# Table of distance to the site's neighbours, maximum gap near the Fermi level and change in volume per atom for point defects in crystals that contain silicon

For 20 point defects in crystals that contain silicon, we calculated the distance to the site's neighbours, maximum gap near the Fermi level and change in volume per atom with PBE, using VASP, and collect the results in the following table.

| crystal | crystal structure | defect | mean distance to neighbours (Å) | max. gap near the Fermi level (eV) | change in volume (%) |
|---|---|---|---|---|---|
| Si | diamond | 1.85% C | 2.0404 | 0.32 | −2.182 |
| TiPtSi | half-Heusler | Ni-doped, cell of 24 atoms | 2.4636 | 0.91 | −1.845 |
| Si9Ge | R3m | P-doped, cell of 30 atoms | 2.3558 | 0.46 | −0.854 |
| SiC | Imm2 | 12.5% N, +2.25% biaxial strain in the (110) plane | 1.9610 | 0.60 | −0.831 |
| Si3Ge | R3m | As-doped, cell of 28 atoms | 2.4444 | 0.53 | −0.351 |
| BaAlSiH | P3m1 | 11.1% P, +0.5% biaxial strain in the (0001) plane | 2.5426 | 0.67 | −0.237 |
| SiGe | Cm | Sb-doped, cell of 36 atoms | 2.6418 | 0.48 | 1.149 |
| Si13Ge | R3m | 2.56% Sb | 2.5973 | 0.47 | 1.165 |
| ZnSiH6 | Imma | F-doped, cell of 32 atoms | 1.7155 | 1.54 | 1.262 |
| Si2GeN4 | Pm | 6.25% C | 1.8332 | 2.28 | 1.339 |
| Si3SnO8 | P2/m | 12.5% N | 1.9739 | 1.97 | 1.705 |
| SnSiO4 | Cmmm | 12.5% Ga | 2.0098 | 1.74 | 1.751 |
| TiSiC2 | P3m1 | P-doped, cell of 36 atoms | 2.3395 | 0.65 | 2.665 |
| Si3Ge3N8 | P-6 | 16.7% Sb | 2.0636 | 1.78 | 3.318 |
| YNbSi2O8 | I-4m2 | 25% Ga | 1.8317 | 2.41 | 3.595 |
| BaSiN2 | Cmce | S-doped, cell of 32 atoms | 2.2277 | 2.64 | 4.346 |
| Si5GeN8 | R-3m | Sn-doped, cell of 28 atoms | 2.0808 | 1.77 | 4.710 |
| SiGeO4 | C222_1 | F-doped, cell of 24 atoms | 2.1069 | 1.67 | 6.915 |
| SiO2 | C2/c | Bi-doped, cell of 36 atoms | 2.1160 | 4.04 | 6.958 |
| Si3N4 | Fd-3m | 16.7% Ce | 2.0765 | 1.59 | 16.482 |

In most cases, a larger change in volume per atom goes together with a larger maximum gap near the Fermi level. Si13Ge with 2.56% Sb is an exception to this trend: its change in volume per atom is larger than that of Ni-doped TiPtSi (1.165 % against −1.845 %), yet its maximum gap near the Fermi level is smaller (0.47 eV against 0.91 eV).